Calculated maximum zone-centre phonon frequency without LO shift, mean nearest-neighbour distance and minimum optical phonon frequency of crystals that contain oxygen

The table below lists the maximum zone-centre phonon frequency without LO shift, mean nearest-neighbour distance and minimum optical phonon frequency of 14 crystals that contain oxygen, as calculated with PET-OMat-S in UPET. The mean atomic mass is given by the composition and is therefore independent of the calculations reported here.

```
crystal             max. phonon at Γ, no LO shift (cm⁻¹)  mean nearest-neighbour distance (Å)  min. optical phonon at Γ (cm⁻¹)  mean atomic mass (u)
La2TiBiO6 (Fm-3m)                                 741.59                               2.1888                             −232                 63.07
TiAlBi2O6 (P4/mmm)                                645.40                               2.0706                             −129                 58.88
CsYSn2O6 (P4/mmm)                                 740.77                               2.2165                             −151                 55.52
NaGdO2 (I4_1/amd)                                 391.39                               2.3421                               81                 53.06
Sr2PdTeO6 (I4/m)                                  626.93                               2.1189                              −52                 50.53
MnPdO2 (R-3m)                                     538.89                               2.0160                             −203                 48.34
ReMoO6 (P6/mmm)                                   893.50                               1.8986                             −137                 47.27
Sr2FeTeO6 (Fm-3m)                                 725.54                               2.1420                             −141                 45.47
HfMo2SiO8 (I-4)                                   773.52                               1.8940                               74                 43.87
ScTiSb2O6 (Pmm2)                                  744.34                               1.9897                             −118                 43.23
HfTi2RuO8 (P2)                                    772.83                               1.9636                              110                 41.94
TaNb2VO10 (Amm2)                                  957.04                               1.8395                              −71                 41.26
BaSnP2O8 (P-3m1)                                 1136.74                               1.7015                             −110                 37.16
Li2GaInO4 (C2/m)                                  538.46                               2.0669                              143                 32.80
```

The values of maximum zone-centre phonon frequency without LO shift are bounded by those of BaSnP2O8 and NaGdO2, at 1136.74 cm⁻¹ and 391.39 cm⁻¹ respectively. Crystals with a higher maximum zone-centre phonon frequency without LO shift tend to have a smaller mean nearest-neighbour distance, although the relation is not strict. One departure from the trend concerns La2TiBiO6 and MnPdO2. With a maximum zone-centre phonon frequency without LO shift of 741.59 cm⁻¹, La2TiBiO6 lies above MnPdO2 at 538.89 cm⁻¹, but its mean nearest-neighbour distance, 2.1888 Å, is larger than that of MnPdO2, 2.0160 Å.

Where a phonon frequency in the table is listed as negative, the frequency is in fact imaginary. This means that the crystal is not stable in the structure considered.